## Crystals of space group P4/mmm that contain tungsten: longitudinal speed of sound, maximum zone-centre phonon frequency without LO shift and minimum optical phonon frequency

The table below lists the longitudinal speed of sound, maximum zone-centre phonon frequency without LO shift and minimum optical phonon frequency of 6 crystals of space group P4/mmm that contain tungsten, calculated with PBE in VASP.

| crystal | longitudinal speed of sound (km/s) | max. phonon at Γ, no LO shift (cm⁻¹) | min. optical phonon at Γ (cm⁻¹) |
|---|---|---|---|
| RhW | 5.62 | 176 | 134.2 |
| TiAl6W | 6.86 | 364 | 128.0 |
| WSnO4 | 6.17 | 574 | 127.4 |
| CoRu2W | 6.12 | 207 | 114.2 |
| TaWC2 | 6.44 | 598 | 112.4 |
| TaNb2AlW4 | 4.77 | 283 | 98.1 |

- Among these crystals, the longitudinal speed of sound is highest for TiAl6W (6.86 km/s) and lowest for TaNb2AlW4 (4.77 km/s).
- A tendency can be observed for the longitudinal speed of sound to be higher in crystals whose maximum zone-centre phonon frequency without LO shift is higher, though not without exceptions.
- WSnO4 departs from this tendency: its maximum zone-centre phonon frequency without LO shift is higher than that of TiAl6W (574 cm⁻¹ against 364 cm⁻¹), yet its longitudinal speed of sound is lower (6.17 km/s against 6.86 km/s).